**Band gaps across crystals of space group I-42d that contain phosphorus**

Below are band gaps of 8 crystals of space group I-42d that contain phosphorus. None of the values is measured. They were computed in FLEUR with WC. Before these calculations, each structure was relaxed with r2SCAN. Mean atomic mass is derived from the formula. It is not an output of the calculations.

<table>
<tr><th>crystal</th><th>mean atomic mass (u)</th><th>band gap (eV)</th></tr>
<tr><td>MgGeP2</td><td>39.72</td><td>1.335</td></tr>
<tr><td>CdGeP2</td><td>61.75</td><td>0.723</td></tr>
<tr><td>MgSiP2</td><td>28.58</td><td>1.223</td></tr>
<tr><td>ZnGeP2</td><td>49.99</td><td>1.106</td></tr>
<tr><td>In2AsP</td><td>83.88</td><td>0.000</td></tr>
<tr><td>CdSiP2</td><td>50.61</td><td>1.256</td></tr>
<tr><td>GaAlP2</td><td>39.66</td><td>1.481</td></tr>
<tr><td>GePbP2</td><td>85.44</td><td>0.000</td></tr>
</table>

Sorting by band gap roughly reverses the order by mean atomic mass. The crystals with a larger band gap mostly show a lower mean atomic mass. Not every pair fits. For MgGeP2, the band gap is 1.335 eV, larger than the 1.223 eV of MgSiP2. Its mean atomic mass of 39.72 u is higher than the 28.58 u of MgSiP2.